### Table of formation energy, mean nearest-neighbour distance and density for crystals of space group Fmm2

For 9 crystals of space group Fmm2, the formation energy, mean nearest-neighbour distance and density were calculated with PBEsol, using GPAW, and the results are collected in the table. The mean atomic mass is given for reference and is obtained from the formula alone. It should be kept in mind that some of these crystals exist only on paper, and calculations like these do not show whether they can be made.

| crystal | formation energy (eV/atom) | mean nearest-neighbour distance (Å) | mean atomic mass (u) | density (g/cm³) |
|---|---|---|---|---|
| Na3SbAs2Cl2 | -0.68 | 2.75 | 51.43 | 3.614 |
| Na3SbAs2Br2 | -0.60 | 2.78 | 62.55 | 4.027 |
| Ti2V2Si3Ge | -0.45 | 2.59 | 44.31 | 5.249 |
| Na3SbAs2I2 | -0.45 | 2.87 | 74.30 | 4.136 |
| Cu2HgSnSe2S2 | -0.30 | 2.37 | 83.56 | 6.150 |
| Al2Ga2BiAs3 | -0.23 | 2.50 | 78.39 | 5.222 |
| Al3InSb2As2 | -0.21 | 2.55 | 73.64 | 4.519 |
| SiGe2Sn | 0.15 | 2.46 | 73.01 | 4.614 |
| Si3Ge2Sn2Pb | 0.16 | 2.49 | 84.27 | 5.348 |

The formation energy spans from -0.68 eV/atom for Na3SbAs2Cl2 to 0.16 eV/atom for Si3Ge2Sn2Pb. Crystals with a higher formation energy tend to have a smaller mean nearest-neighbour distance. Compare Na3SbAs2I2 with Na3SbAs2Cl2: although Na3SbAs2I2 has the higher formation energy, -0.45 eV/atom as opposed to -0.68 eV/atom, its mean nearest-neighbour distance (2.87 Å) is larger than that of Na3SbAs2Cl2 (2.75 Å). The 3 crystals that contain tin have a mean formation energy of 0.00 eV/atom, the others one of -0.44 eV/atom. Moving one element down its group gives the series Na3SbAs2Cl2 -0.68 eV/atom, Na3SbAs2Br2 -0.60 eV/atom, Na3SbAs2I2 -0.45 eV/atom, and the formation energy rises throughout.